Here we look at 12 crystals that contain aluminium. For each one, the degree of spin polarisation near the Fermi level, Fermi velocity and maximum atomic spin moment were calculated with PBEsol, using CP2K.

\begin{tabular}{lrrr}
\hline
crystal & degree of spin polarisation (\%) & mean Fermi velocity (×10⁵ m/s) & max. spin moment of an atom (μB) \\
\hline
Mn3Al (I4/mmm) & 51 & 2.73 & 3.03 \\
Al2CoIr (P4/mmm) & 23 & 4.38 & 0.29 \\
AlFePtRh (Pmmm) & 72 & 2.93 & 3.21 \\
VAlAsN (P3m1) & 58 & 3.21 & 2.35 \\
TiAl2Pt (Heusler) & 71 & 2.90 & 1.99 \\
AlCoNiRu (F-43m) & 12 & 1.93 & 1.09 \\
Al2CoCu (P4mm) & 5 & 4.66 & 0.79 \\
AlCoPt2 (R3m) & 34 & 3.09 & 1.34 \\
AlFeNiRh (Pmmm) & 69 & 2.61 & 3.02 \\
CrAlFe2 (Heusler) & 92 & 1.26 & 1.29 \\
AlFe3 (Fm-3m) & 48 & 2.62 & 2.39 \\
Al2CoAg (P4mm) & 13 & 4.70 & 0.87 \\
\hline
\end{tabular}

The largest maximum atomic spin moment in this table is that of AlFePtRh, 3.21 μB, while the smallest is that of Al2CoIr, 0.29 μB. There is a tendency here: the larger the maximum atomic spin moment, the higher the degree of spin polarisation near the Fermi level. It does not hold for every pair. Compare Mn3Al with CrAlFe2. Although Mn3Al has the larger maximum atomic spin moment of the two (3.03 μB and 1.29 μB), its degree of spin polarisation near the Fermi level of 51 % is lower than the 92 % of CrAlFe2. Averaged over the 5 crystals that contain cobalt, the maximum atomic spin moment is 0.88 μB, compared with 2.47 μB for the remaining crystals.